The following table contains calculated values of the maximum zone-centre phonon frequency without LO shift, volume per atom and minimum optical phonon frequency for 9 crystals of four elements. The calculations were carried out in UPET with PET-OMat-S.

| crystal | structure | max. phonon at Γ, no LO shift (cm⁻¹) | volume per atom (Å³) | min. optical phonon at Γ (cm⁻¹) |
|---|---|---|---|---|
| B5SbAs3P | R3m | 749.88 | 14.4 | 82.5 |
| NbMn2MoO8 | Pm | 737.69 | 11.6 | 39.4 |
| Gd2MnAlO6 | R-3 | 698.18 | 11.2 | -580.4 |
| Fe2SnPbO6 | P4/mmm | 567.22 | 12.0 | -150.8 |
| Sc2CoSiP4 | P-6m2 | 504.20 | 20.3 | -152.1 |
| ScInAsN | P3m1 | 447.78 | 20.8 | 76.5 |
| AlGaSbP | Pm | 403.84 | 25.3 | 51.5 |
| Ti2NiSe2S2 | Cm | 347.66 | 17.3 | 103.0 |
| AlIn2SbP2 | I4mm | 297.08 | 23.7 | 38.5 |

For most entries, a higher maximum zone-centre phonon frequency without LO shift is accompanied by a smaller volume per atom. B5SbAs3P and Gd2MnAlO6 run against this tendency. Although B5SbAs3P has the higher maximum zone-centre phonon frequency without LO shift (749.88 cm⁻¹, compared with 698.18 cm⁻¹ for Gd2MnAlO6), its volume per atom of 14.4 Å³ is larger than the 11.2 Å³ of Gd2MnAlO6.

In this set, the volume per atom is largest for AlGaSbP and smallest for Gd2MnAlO6, with values of 25.3 Å³ and 11.2 Å³. Taken together, the 3 crystals that contain oxygen give a mean volume per atom of 11.6 Å³, the remaining ones a mean of 20.3 Å³. Imaginary phonon frequencies are reported in the table as negative values and are taken to mean that the structure, as given, is not stable.